We calculated the mean nearest-neighbour distance and transverse speed of sound of 13 crystals that contain lead with PET-OMat-S+D3(BJ), using UPET. The results are collected in the table.

| crystal | structure | mean nearest-neighbour distance (Å) | transverse speed of sound (km/s) |
|---|---|---|---|
| Mg3PbSe4 | P-43m | 2.6284 | 0.77 |
| CsRbPb2I6 | Pmn2_1 | 3.3061 | 1.13 |
| K8SnPbI12 | P2/m | 3.3451 | 1.28 |
| Cs4SnPb3Br12 | Im-3m | 3.1849 | 1.37 |
| Cs2GePbI6 | Fm-3m | 3.2424 | 1.43 |
| Cs4Sn3PbBr12 | Im-3m | 3.1553 | 1.45 |
| Mg5PbTe2Se4 | Cm | 2.6225 | 1.54 |
| MgCdPb2P4 | I-4 | 2.5503 | 1.97 |
| Ga2CdPbAs4 | I-42m | 2.5331 | 2.01 |
| MgPbP2 | I-42d | 2.5465 | 2.04 |
| Si3Ge4Pb | Amm2 | 2.4378 | 2.56 |
| Mg2SiPbP4 | I-4 | 2.3599 | 2.77 |
| MgPbN2 | R-3m | 2.3003 | 3.26 |

- As a tendency, a higher transverse speed of sound went with a smaller mean nearest-neighbour distance in this table.
- Cs2GePbI6 and Mg3PbSe4 went against the tendency. The transverse speed of sound was higher for Cs2GePbI6 (1.43 km/s) than for Mg3PbSe4 (0.77 km/s), while the mean nearest-neighbour distance of Cs2GePbI6 (3.2424 Å) was larger than that of Mg3PbSe4 (2.6284 Å).
- The transverse speed of sound was highest for MgPbN2 (3.26 km/s) and lowest for Mg3PbSe4 (0.77 km/s).
- Taking only the 3 crystals that contain iodine gave a mean transverse speed of sound of 1.28 km/s. The other crystals averaged 1.97 km/s.